**Crystals of space group P3m1 that contain tellurium and their shear modulus, lattice parameter a and Grüneisen parameter**

We consider here 8 crystals of space group P3m1 that contain tellurium, whose shear modulus, lattice parameter a and Grüneisen parameter were computed with PBEsol in VASP 6.6.1 and are listed in the table that follows.

```
crystal    shear modulus (GPa)   a (Å)  Grüneisen parameter at 300 K
MgHg2Te3                 12.55  4.6030                           0.4
MgCd2Te3                 13.26  4.5837                           0.4
MgCdTe2                  12.29  4.5756                           0.4
CdHgTeSe                 13.45  4.4614                           0.5
MgZnTe2                  15.46  4.4003                           0.6
MgZn2Te3                 18.25  4.3641                           0.6
ZnBeCdTe3                21.93  4.2701                           0.7
Zn2TeS                   26.91  4.0437                           0.9
```

For the other crystals the mean Grüneisen parameter is 0.4, while for the 4 that contain zinc it is 0.7. In most cases, the crystal with the larger Grüneisen parameter of a given pair is the one with the smaller lattice parameter a.